This entry gives maximum gap near the Fermi level and defect formation energy for 14 point defects in crystals that contain zinc. The values come from PBE calculations in Quantum ESPRESSO.

```
crystal     crystal structure                                                                       defect  max. gap near the Fermi level (eV)  defect formation energy (eV)
Zn2CdS3                  P3m1                                   Zn vacancy (site 1 of 4), cell of 35 atoms                                1.42                         3.996
MgZn4O5                   R3m                                    O vacancy (site 4 of 5), cell of 29 atoms                                1.16                         3.669
Zn4Te2SeS                Amm2                                                 Se vacancy, cell of 31 atoms                                1.06                         2.988
ZnCd2Te3                 P3m1                                   Te vacancy (site 4 of 6), cell of 35 atoms                                0.73                         2.419
Zn6Te2Se3S               P3m1                                   Te vacancy (site 1 of 2), cell of 35 atoms                                0.28                         2.413
ZnS                  wurtzite                                                  S vacancy, cell of 35 atoms                                1.95                         1.963
ZnTe                    I-4m2   Te-on-Zn antisite, −1% biaxial strain in the (001) plane, cell of 32 atoms                                0.79                         1.755
ZnO                  P4_2/mnm                                             H interstitial, cell of 33 atoms                                0.68                         0.784
Zn2SeS                   P3m1                                             O interstitial, cell of 37 atoms                                1.48                         0.112
ZnAlInS4                  R3m                                          Al-on-Zn antisite, cell of 28 atoms                                1.42                        -0.150
ZnBeS2                   P3m1  Be-on-Zn antisite, −3% biaxial strain in the (0001) plane, cell of 36 atoms                                2.92                        -0.884
ZnCdHgS3                 P3m1                                          Cd-on-Hg antisite, cell of 24 atoms                                0.63                        -1.041
ZnHgS2                    R3m                                          Zn-on-Hg antisite, cell of 28 atoms                                0.46                        -1.472
MgZn2O3                    Cm                            Mg-on-Zn antisite (site 3 of 4), cell of 36 atoms                                1.67                        -2.423
```

The maximum gap near the Fermi level of the Be-on-Zn antisite in ZnBeS2 is 2.92 eV, the largest here. The maximum gap near the Fermi level of the Te vacancy in Zn6Te2Se3S is 0.28 eV, the smallest here. In this table, maximum gap near the Fermi level and defect formation energy show no clear relation. The mean maximum gap near the Fermi level is 0.72 eV over the 4 crystals that contain tellurium. Over the others it is 1.38 eV.

Neutral defects only. Atoms added or removed come from or go to the pure elements.